This table contains calculated values of Fermi velocity, density of states near the Fermi level and net spin moment per atom for 7 crystals of three elements. All calculations were done in VASP using TPSS. The geometries were taken from earlier relaxations with PBE.

\begin{tabular}{lrrrr}
\hline
crystal & structure & mean Fermi velocity (×10⁵ m/s) & DOS within 0.2 eV of the Fermi level (states/eV per atom) & net moment per atom (μB) \\
\hline
Fe2NiRu & P4/mmm & 1.943 & 1.5 & 1.761 \\
FeCoPd & P3m1 & 2.632 & 1.1 & 1.634 \\
FeCoNi2 & F-43m & 2.345 & 1.1 & 1.411 \\
MnNi2Sn & Heusler & 4.715 & 0.6 & 1.037 \\
FePdRh2 & P4mm & 2.822 & 1.3 & 0.715 \\
CoCuAg2 & R3m & 4.707 & 0.6 & 0.440 \\
V2SiN & P4/mmm & 3.147 & 1.0 & 0.160 \\
\hline
\end{tabular}

Separating the 4 crystals that contain iron from the others gives mean densities of states near the Fermi level of 1.2 states/eV per atom and 0.7 states/eV per atom, respectively. The Fermi velocity and the density of states near the Fermi level tend to change in opposite directions: crystals with a higher Fermi velocity mostly have a lower density of states near the Fermi level. One exception is FePdRh2. Its Fermi velocity is higher than that of FeCoNi2 (2.822 ×10⁵ m/s against 2.345 ×10⁵ m/s), but its density of states near the Fermi level, 1.3 states/eV per atom, is higher than that of FeCoNi2, 1.1 states/eV per atom.